Calculated minimum direct gap and bulk modulus for crystals that contain tellurium

Here we have 7 crystals that contain tellurium, and for each of them the minimum direct gap and bulk modulus as calculated with rev-vdW-DF2. The calculations were run in VASP.

```
crystal	structure	minimum direct gap (eV)	bulk modulus (GPa)
ZnTe	zinc blende	1.05	46
Pb3Te2Se	P-3m1	0.63	44
WMo3Te6Se2	P-6m2	0.59	42
As2Te2Se	R-3m	0.29	38
CdTe	wurtzite	0.53	38
Mg2Al2Te2S3	P-3m1	2.64	36
ScSiTe3	P-31m	0.86	26
```

No crystal in the table exceeds Mg2Al2Te2S3 in minimum direct gap, which reaches 2.64 eV there, and none falls below As2Te2Se, at 0.29 eV. If we set the bulk modulus against the minimum direct gap, no clear pattern emerges for these crystals. Averaged over the 3 crystals that contain selenium, the minimum direct gap comes to 0.50 eV. For the remaining crystals the mean is 1.27 eV.